For 14 crystals that contain gallium, we calculated the volume per atom and band gap with rSCAN in VASP, and the results are listed in the table.

```
crystal     structure  volume per atom (Å³)  band gap (eV)
ScGaN2         P4/mmm                 10.54          0.000
ScGa3      Cu3Au type                 16.86          0.000
LiGaO2         P4/mmm                  8.28          1.828
AlGaBiN          Pmm2                 19.49          0.000
YGaN2          P4/mmm                 12.56          0.000
Al4GaIr5       P4/mmm                 13.53          0.000
Ga2SbAs           R3m                 25.85          0.000
LiGa3      Cu3Au type                 16.00          0.000
GaIn2Sb2P        P3m1                 29.86          0.000
ScGaN2           R-3m                 10.39          1.839
AlGaIn2O6          R3                 10.58          2.851
Al2GaInN4          Pm                 11.81          2.168
Li2Ga           P-62m                 16.14          0.000
LiGa2Rh       Heusler                 13.52          0.000
```

Here volume per atom and band gap tend to go in opposite directions: where the volume per atom is larger, the band gap is mostly smaller. The tendency does not hold everywhere. Take AlGaIn2O6 and LiGaO2: AlGaIn2O6 has the larger volume per atom, 10.58 Å³ against 8.28 Å³, but its band gap of 2.851 eV is larger than the 1.828 eV of LiGaO2. Al2GaInN4 and ScGaN2 (P4/mmm) likewise do not follow the tendency. With 11.81 Å³, Al2GaInN4 has the larger volume per atom (compared with 10.54 Å³ for ScGaN2 (P4/mmm)), but the band gap of Al2GaInN4 is larger, 2.168 eV as opposed to 0.000 eV. Of all the crystals listed, GaIn2Sb2P has the largest volume per atom (29.86 Å³) and LiGaO2 the smallest (8.28 Å³). The volume per atom hardly differs between ScGaN2 (P4/mmm) (10.54 Å³) and AlGaIn2O6 (10.58 Å³). The band gap, on the other hand, does: 0.000 eV against 2.851 eV.